Here I have collected maximum shift of a host atom and defect formation energy for 17 iridium vacancies. All values were calculated with PET-OMAD-S, using UPET 0.3.1.

| crystal | crystal structure | defect | max. shift of a host atom (Å) | defect formation energy (eV) |
|---|---|---|---|---|
| NbIrRu2 | P4/mmm | Ir vacancy, cell of 31 atoms | 0.02 | 3.09 |
| Nb3Ir | Pm-3n | Ir vacancy, cell of 31 atoms | 0.01 | 2.85 |
| TiIr2RuO8 | Cmm2 | Ir vacancy (site 2 of 2), cell of 23 atoms | 0.29 | 2.77 |
| CuIr2S4 | spinel | Ir vacancy, cell of 27 atoms | 0.17 | 2.38 |
| Ti5Ir6Mo | Pm | Ir vacancy (site 4 of 6), cell of 23 atoms | 0.21 | 2.35 |
| YIr2 | cubic Laves | Ir vacancy, cell of 23 atoms | 0.06 | 2.32 |
| SrCaIr3O8 | R3m | Ir vacancy, cell of 25 atoms | 0.34 | 2.23 |
| Ir | fcc | Ir vacancy, cell of 26 atoms | 0.02 | 2.20 |
| PtIrSi2 | P2_1/m | Ir vacancy, cell of 31 atoms | 0.14 | 2.14 |
| LiGa2Ir | I4/mmm | Ir vacancy, +1.5% biaxial strain in the (001) plane, cell of 31 atoms | 0.06 | 1.64 |
| Cu7Ir | P4/mmm | Ir vacancy, cell of 31 atoms | 0.05 | 1.17 |
| Zr2Ir | I4/mcm | Ir vacancy, cell of 23 atoms | 0.05 | 1.03 |
| Ir2RuWO8 | Cmmm | Ir vacancy, cell of 23 atoms | 0.23 | 0.93 |
| LaIr3Ge2 | P6/mmm | Ir vacancy, cell of 35 atoms | 0.11 | 0.92 |
| AlIr | P3m1 | Ir vacancy (site 2 of 4), −3% biaxial strain in the (0001) plane, cell of 31 atoms | 0.13 | 0.72 |
| IrSn | NiAs type | Ir vacancy, cell of 35 atoms | 0.07 | 0.54 |
| Li2InIr | F-43m | Ir vacancy, cell of 31 atoms | 0.09 | 0.19 |

The maximum shift of a host atom is largest for the Ir vacancy in SrCaIr3O8, with 0.34 Å, and smallest for the Ir vacancy in Nb3Ir, with 0.01 Å. Across these crystals, the defect formation energy does not follow the maximum shift of a host atom in any obvious way.

All defects are taken as neutral. Their energies refer to atoms exchanged with the pure elements.